**Antimony-doped crystals: change in volume per atom and distance to the site's neighbours**

The table lists the change in volume per atom and distance to the site's neighbours of 19 antimony-doped crystals, as calculated with PET-MAD-S 1.6 in UPET.

```
crystal	crystal structure	defect	change in volume (%)	mean distance to neighbours (Å)
SiSnC2	P3m1	Sb-doped, cell of 32 atoms	-0.4	2.0926
Si5Ge	C2/m	Sb-doped, cell of 24 atoms	1.9	2.5698
Zn2TeSe	P-4m2	Sb-doped, cell of 32 atoms	0.1	2.5471
Mg4P2Se	P4/mmm	Sb-doped, cell of 28 atoms	0.5	2.7975
Si5Ge3	R3m	Sb-doped, cell of 32 atoms	1.5	2.5627
Si3Ge2C	P3m1	Sb-doped, cell of 24 atoms	2.4	2.4900
Co4SiGe3	R3	Sb-doped, cell of 32 atoms	3.1	2.6948
Ge2Sn3	Cm	Sb-doped, cell of 30 atoms	0.3	3.1561
Al4Ga2As5P	Cm	Sb-doped, cell of 36 atoms	1.5	2.5876
Si7Ge	R3m	Sb-doped, cell of 32 atoms	1.4	2.5514
PtBi2	P31m	Sb-doped, cell of 27 atoms	-0.4	2.6522
Si	P6_3/mmc	Sb-doped, cell of 36 atoms	1.5	2.5629
InN	wurtzite	Sb-doped, cell of 36 atoms	5.1	2.6081
Zr2TaNb5N5	Pmm2	Sb-doped, cell of 26 atoms	1.5	2.3012
SiGe3	R3m	Sb-doped, cell of 28 atoms	2.1	2.6294
Ag3Au3Sn2	P-6m2	Sb-doped, cell of 24 atoms	0.6	3.0418
Li3Ag3Sn2	Pmm2	Sb-doped, cell of 32 atoms	0.4	2.9636
Nb3CN2	P-6m2	Sb-doped, cell of 24 atoms	2.0	2.3779
Hg4Se3S	P3m1	Sb-doped, cell of 32 atoms	2.0	2.6986
```

The distance to the site's neighbours cannot be told from the change in volume per atom here, since no clear relation between the two is found. The distance to the site's neighbours of Sb-doped Ge2Sn3, 3.1561 Å, is the largest value in the table. At the other end, 2.0926 Å is obtained for Sb-doped SiSnC2. The 3 crystals that contain carbon have a mean distance to the site's neighbours of 2.3202 Å, the others one of 2.6828 Å.